### Results for crystals of three elements: density and bulk modulus

We calculated the density and bulk modulus of 13 crystals of three elements. The calculations used PET-OMAD-S and were run in UPET 0.3.1.

| crystal | structure | density (g/cm³) | bulk modulus (GPa) |
|---|---|---|---|
| MgZnSe2 | Cm | 4.242 | 53.3 |
| Cs2HF | P4/mmm | 4.283 | 18.0 |
| In2BP3 | P3m1 | 4.492 | 75.5 |
| YSc2N3 | P2/m | 4.997 | 186.9 |
| LaY3S4 | Pm-3m | 5.165 | 93.0 |
| Zr2CuSe4 | spinel | 5.952 | 81.7 |
| HfTi4N5 | R-3m | 7.524 | 263.2 |
| ZrHfIn2 | P2_1/m | 9.382 | 100.8 |
| LuNiSb | half-Heusler | 9.892 | 107.1 |
| GaMo6Bi | Pm-3 | 11.151 | 223.3 |
| Ta3SiGe2 | P-3m1 | 11.483 | 156.3 |
| ZrTa5C6 | P2/m | 13.219 | 291.8 |
| AgAuPt2 | C2/m | 18.292 | 198.6 |

- In general, a higher density goes with a higher bulk modulus.
- Compare Ta3SiGe2 with HfTi4N5. The density is 11.483 g/cm³ for Ta3SiGe2 and 7.524 g/cm³ for HfTi4N5. The bulk modulus is 156.3 GPa for Ta3SiGe2 and 263.2 GPa for HfTi4N5, so it is lower for the crystal with the higher density.
- At the top of the range in density is AgAuPt2, with 18.292 g/cm³. At the bottom is MgZnSe2, with 4.242 g/cm³.